Distance to the site's neighbours, change in volume per atom and density of states near the Fermi level of point defects in crystals that contain oxygen

This table records the distance to the site's neighbours, change in volume per atom and density of states near the Fermi level obtained for 9 point defects in crystals that contain oxygen. All values were calculated with PBEsol in the unnamed code.

| crystal | crystal structure | defect | mean distance to neighbours (Å) | change in volume (%) | DOS within 0.4 eV of the Fermi level (states/eV per atom) |
|---|---|---|---|---|---|
| LiTi2O4 | Imm2 | Mo-doped, cell of 35 atoms | 2.057 | 0.231 | 0.217 |
| MgCu2O3 | Pmmn | Li-doped, cell of 48 atoms | 2.040 | −0.767 | 0.338 |
| Sr2RuSnO6 | I4/m | V-doped, cell of 40 atoms | 1.912 | −0.810 | 0.364 |
| NbVIr2O8 | Pmmm | F-doped, cell of 24 atoms | 2.132 | 0.827 | 0.427 |
| Ti2O3 | R-3c | 16.7% F | 2.239 | 1.735 | 0.427 |
| VO2 | P4_2/mnm | Bi-doped, cell of 24 atoms | 2.227 | 7.059 | 0.442 |
| LaCu7O12 | Im-3 | Cd-doped, cell of 40 atoms | 2.153 | 3.111 | 0.457 |
| BaRuO3 | P6_3/mmc | P-doped, cell of 30 atoms | 2.077 | 4.161 | 0.621 |
| La5Sn3O | I4/mcm | S-doped, cell of 36 atoms | 2.662 | 1.279 | 0.868 |

Bi-doped VO2 had the largest change in volume per atom in the table (7.059 %), and V-doped Sr2RuSnO6 had the smallest change in volume per atom (−0.810 %). As a tendency, the density of states near the Fermi level was higher for crystals with a larger change in volume per atom.

Bi-doped VO2 and S-doped La5Sn3O did not follow this tendency. Bi-doped VO2 had the larger change in volume per atom of the two (7.059 % against 1.279 %), but its density of states near the Fermi level of 0.442 states/eV per atom was lower than the 0.868 states/eV per atom of S-doped La5Sn3O. Mo-doped LiTi2O4 and V-doped Sr2RuSnO6 formed a further exception: Mo-doped LiTi2O4 had the larger change in volume per atom of the two (0.231 % against −0.810 %), yet its density of states near the Fermi level of 0.217 states/eV per atom was lower than the 0.364 states/eV per atom of V-doped Sr2RuSnO6.